## Crystals that contain aluminium and their Debye temperature, volume per atom and Poisson's ratio

For each of 7 crystals that contain aluminium, the Debye temperature, volume per atom and Poisson's ratio were calculated using LDA as implemented in CP2K, and the results are collected in the following table.

| crystal | structure | elastic Debye temperature (K) | volume per atom (Å³) | Poisson's ratio |
|---|---|---|---|---|
| Al2GaAg3Se6 | C2 | 223 | 23.599 | 0.37 |
| ScAl3N4 | P-43m | 739 | 11.071 | 0.31 |
| AlGa2In3Sb6 | P31m | 228 | 30.828 | 0.28 |
| Al3Cu | P4/mmm | 489 | 14.244 | 0.27 |
| Al3Sb2P | Imm2 | 347 | 25.260 | 0.26 |
| LaAlGa | P-6m2 | 362 | 23.181 | 0.20 |
| AlB3As2P2 | Fmm2 | 684 | 14.249 | 0.19 |

The Debye temperature ranges from 223 K for Al2GaAg3Se6 to 739 K for ScAl3N4. On the whole, the Debye temperature tends to be lower where the volume per atom is larger.

AlGa2In3Sb6 and Al2GaAg3Se6 provide a counterexample. The volume per atom of AlGa2In3Sb6 is larger (30.828 Å³ against 23.599 Å³), but the Debye temperature of AlGa2In3Sb6 is higher (228 K against 223 K). Taking the 3 entries that contain gallium separately, we obtain a mean Debye temperature of 271 K, against 565 K for the rest of the table.

Whether each of these crystals can actually be prepared is not addressed by the calculations, and several exist only as theoretical structures.